The table lists the work function and net spin moment per atom of 8 films with (11-20) faces, calculated with WC in SIESTA 5.4.2. Structures come from an earlier relaxation with PBEsol.

<table>
<tr><th>crystal</th><th>crystal structure</th><th>film</th><th>work function (eV)</th><th>net moment per atom (μB)</th></tr>
<tr><td>CrCdSe2(11-20)</td><td>R3m</td><td>8.3 Å</td><td>4.937</td><td>1.00</td></tr>
<tr><td>CoAg(11-20)</td><td>WC type</td><td>6.7 Å</td><td>4.178</td><td>0.85</td></tr>
<tr><td>FePt(11-20)</td><td>R-3m</td><td>8.1 Å</td><td>4.635</td><td>1.68</td></tr>
<tr><td>CrPtTe2(11-20)</td><td>P-3m1</td><td>4.2 Å</td><td>4.477</td><td>0.61</td></tr>
<tr><td>MnZnO2(11-20)</td><td>P-6m2</td><td>7.1 Å</td><td>3.189</td><td>1.23</td></tr>
<tr><td>Mn2BiAs(11-20)</td><td>P-6m2</td><td>5.7 Å</td><td>4.219</td><td>1.66</td></tr>
<tr><td>CoCu(11-20)</td><td>WC type</td><td>6.1 Å</td><td>4.413</td><td>0.85</td></tr>
<tr><td>CrCuS2(11-20)</td><td>R3m</td><td>5.2 Å</td><td>4.955</td><td>0.75</td></tr>
</table>

At the two ends of the net spin moment per atom range are FePt(11-20), with 1.68 μB, and CrPtTe2(11-20), with 0.61 μB. We see no clear link between the net spin moment per atom and the work function among these crystals. Among the 3 crystals that contain chromium, the net spin moment per atom averages 0.79 μB. The other crystals average 1.25 μB.